We calculated the elastic constant C11, elastic constant C44 and shear modulus of 8 crystals of space group Fm-3m with SevenNet-l3i5, using SevenNet. The results are collected in the table. The calculations did not establish that every crystal here can be made. Several are so far only on paper.

```
crystal,C11 (GPa),C44 (GPa),shear modulus (GPa)
Ba2TiMnO6,243,105.7,90.63
La2AlFeO6,200,103.8,90.18
Ba2TiTaO6,243,82.2,79.19
Rb2NaCrF6,68,21.4,21.92
Sr2CdReO6,206,5.0,17.45
K2WCl6,14,5.9,3.75
Rb2WCl6,14,5.4,3.70
Cs2WCl6,13,4.5,3.34
```

- In most cases, the crystals with the higher shear modulus also showed the higher elastic constant C11.
- La2AlFeO6 and Ba2TiTaO6 went against the tendency. The shear modulus was higher for La2AlFeO6 (90.18 GPa) than for Ba2TiTaO6 (79.19 GPa), while the elastic constant C11 of La2AlFeO6 (200 GPa) was lower than that of Ba2TiTaO6 (243 GPa).
- For the 4 crystals that contain oxygen, the mean elastic constant C11 came to 223 GPa, compared with 27 GPa for the others.